## Elastic constant C13 and density of states near the Fermi level of crystals of three elements

Calculations with PBEsol in VASP 6.6.1 gave elastic constant C13 and density of states near the Fermi level for 8 crystals of three elements, as tabulated below.

\begin{tabular}{lrrr}
\hline
crystal & structure & C13 (GPa) & DOS within 0.2 eV of the Fermi level (states/eV per atom) \\
\hline
Rb2Sn2O5 & P4/mmm & 37 & 0.09 \\
Cd3SnS4 & P4/mmm & 45 & 0.12 \\
Al3NiCu & P-3m1 & 56 & 0.19 \\
Zr2CN & P4/mmm & 109 & 0.25 \\
NbAl3Ni2 & P4/mmm & 135 & 0.40 \\
Mn2Al3Co & P4/mmm & 119 & 0.47 \\
TiVGe & P4/nmm & 94 & 0.54 \\
NbVC & P3m1 & 124 & 0.59 \\
\hline
\end{tabular}

Density of states near the Fermi level and elastic constant C13 tend to rise together: where density of states near the Fermi level is higher, elastic constant C13 is usually higher. TiVGe and NbAl3Ni2 run against this tendency. TiVGe has the higher density of states near the Fermi level, 0.54 states/eV per atom against 0.40 states/eV per atom, yet its elastic constant C13 is lower: 94 GPa against 135 GPa. Values of density of states near the Fermi level range from 0.09 states/eV per atom for Rb2Sn2O5 to 0.59 states/eV per atom for NbVC.